Crystals of two elements compared by minimum direct gaps

Below are the minimum direct gaps of 11 crystals of two elements. They come from PBEsol+D3 calculations in GPAW 26.7.0. The crystal structures were relaxed with PBE+D3(BJ) beforehand. The mean atomic mass comes from the chemical formula, not from the calculations.

| crystal | structure | mean atomic mass (u) | minimum direct gap (eV) |
|---|---|---|---|
| BeCl2 | CdI2 type | 26.64 | 6.154 |
| SiP | Cmc2_1 | 29.53 | 1.046 |
| SiS2 | P2_1/c | 30.74 | 2.990 |
| GaS | P-6m2 | 50.89 | 1.504 |
| GaS | P6_3mc | 50.89 | 1.515 |
| SnS2 | CdI2 type | 60.94 | 1.493 |
| CdCl2 | R-3m | 61.10 | 3.515 |
| InS | R3m | 73.44 | 0.628 |
| InSe | R3m | 96.90 | 0.202 |
| GaTe | P-6m2 | 98.66 | 0.375 |
| Sb2Te3 | Pnma | 125.26 | 0.396 |

The minimum direct gap is largest for BeCl2, at 6.154 eV, and smallest for InSe, at 0.202 eV. Crystals with a larger minimum direct gap tend to have a lower mean atomic mass. An exception is CdCl2. Its minimum direct gap of 3.515 eV is larger than the 1.046 eV of SiP. Its mean atomic mass of 61.10 u is higher than the 29.53 u of SiP.